Results for crystals of space group P4/mmm: density of states near the Fermi level, maximum atomic spin moment and degree of spin polarisation near the Fermi level

This table holds calculated values of density of states near the Fermi level, maximum atomic spin moment and degree of spin polarisation near the Fermi level for 8 crystals of space group P4/mmm. The calculations used BLYP and were run in Quantum ESPRESSO 7.5. All crystals entered the calculations in structures previously relaxed with PBEsol. The mean atomic mass column is computed from the chemical formula alone.

| crystal | mean atomic mass (u) | DOS within 0.2 eV of the Fermi level (states/eV per atom) | max. spin moment of an atom (μB) | degree of spin polarisation (%) |
|---|---|---|---|---|
| MnNi6Pt | 75.27 | 1.5 | 3.1 | 46 |
| MnPd6Pt | 111.07 | 1.4 | 3.8 | 10 |
| FePd | 81.13 | 0.6 | 2.9 | 60 |
| FePt | 125.46 | 0.6 | 2.9 | 39 |
| Al2CoNi | 42.90 | 0.6 | 0.4 | 5 |
| MnGa2Ru | 73.86 | 0.6 | 2.5 | 36 |
| MnGa2Ir | 96.65 | 0.4 | 2.4 | 11 |
| YTiAl2O6 | 28.67 | 0.2 | 1.0 | 100 |

The maximum atomic spin moment is largest for MnPd6Pt at 3.8 μB and smallest for Al2CoNi at 0.4 μB. In most pairs of crystals, the one with the larger maximum atomic spin moment also has the higher density of states near the Fermi level. An exception appears between MnGa2Ir (maximum atomic spin moment 2.4 μB, density of states near the Fermi level 0.4 states/eV per atom) and Al2CoNi (maximum atomic spin moment 0.4 μB, density of states near the Fermi level 0.6 states/eV per atom). The maximum atomic spin moment is larger for MnGa2Ir, but its density of states near the Fermi level is lower. The mean maximum atomic spin moment is 3.3 μB for the 3 crystals that contain platinum and 1.8 μB for the remaining ones.